Table of formation energy, mean nearest-neighbour distance and density for crystals of space group I-4m2

The table lists 9 crystals of space group I-4m2 together with their formation energy, mean nearest-neighbour distance and density, as calculated with PET-MAD-S 1.6 in UPET. The mean atomic mass in the table follows from the formula alone, so no calculation was needed for it.

\begin{tabular}{lrrrr}
\hline
crystal & mean atomic mass (u) & formation energy (eV/atom) & mean nearest-neighbour distance (Å) & density (g/cm³) \\
\hline
CsAlH4 & 27 & -0.235 & 1.8681 & 2.3 \\
YSc2AlGa4N8 & 37 & -1.091 & 1.9748 & 4.8 \\
Al3AsN2 & 31 & -0.977 & 2.0182 & 3.7 \\
ZrHfW2N4 & 87 & -0.827 & 2.1915 & 13.2 \\
Si3Ge2C & 40 & 0.352 & 2.2120 & 3.8 \\
MgGaAu & 97 & -0.111 & 2.6151 & 7.7 \\
In2SnTe2S2 & 95 & -0.361 & 2.6540 & 5.7 \\
SiSn & 73 & 0.483 & 2.7790 & 5.6 \\
MgGaCd & 69 & 0.147 & 2.8447 & 4.9 \\
\hline
\end{tabular}

SiSn comes out on top for formation energy with 0.483 eV/atom, while YSc2AlGa4N8 sits at the bottom with -1.091 eV/atom. On the whole, the mean nearest-neighbour distance follows the formation energy upward, although some crystals may not fit the trend. CsAlH4 and Al3AsN2 go against this. The formation energy of CsAlH4 is higher (-0.235 eV/atom versus -0.977 eV/atom), but its mean nearest-neighbour distance, 1.8681 Å, is smaller than the 2.0182 Å of Al3AsN2. In2SnTe2S2 and Si3Ge2C break the tendency too, since Si3Ge2C reaches the higher formation energy (0.352 eV/atom against -0.361 eV/atom) but ends up with the smaller mean nearest-neighbour distance (2.2120 Å against 2.6540 Å). The 3 crystals that contain nitrogen have a mean formation energy of -0.965 eV/atom, compared with 0.046 eV/atom for the rest.